This screening covers 7 crystals that contain magnesium. For each crystal, the transverse speed of sound, elastic constant C33, elastic constant C13 and Young's modulus were computed at the PET-MAD-S 1.6 level using UPET. Some of these crystals exist only on paper. Calculations of this kind do not show whether all of them can be made.

| crystal | structure | transverse speed of sound (km/s) | C33 (GPa) | C13 (GPa) | Young's modulus (GPa) |
|---|---|---|---|---|---|
| MgReN2 | P6_3/mmc | 3.779 | 417 | 42 | 364 |
| Mg6TeSeS4 | P3m1 | 2.672 | 89 | 33 | 51 |
| MgCd5Se3S3 | P3m1 | 1.822 | 85 | 39 | 43 |
| Mg2CdTe2Se | P3m1 | 1.840 | 70 | 27 | 39 |
| Mg2Pb | CdI2 type | 1.652 | 67 | 27 | 41 |
| Li2MgPb | P6_3/mmc | 2.154 | 53 | 3 | 51 |
| Mg3Te2Se | I-4m2 | 2.020 | 51 | 33 | 39 |

- In this table, elastic constant C33 and elastic constant C13 mostly rise together. A few crystals may depart from this.
- Compare Mg2CdTe2Se with Mg3Te2Se. The elastic constant C33 is 70 GPa for Mg2CdTe2Se and 51 GPa for Mg3Te2Se. The elastic constant C13, however, is 27 GPa for Mg2CdTe2Se and 33 GPa for Mg3Te2Se, so that of Mg2CdTe2Se is lower.
- Of all crystals listed, MgReN2 has the highest elastic constant C13 (42 GPa). Li2MgPb has the lowest elastic constant C13 (3 GPa).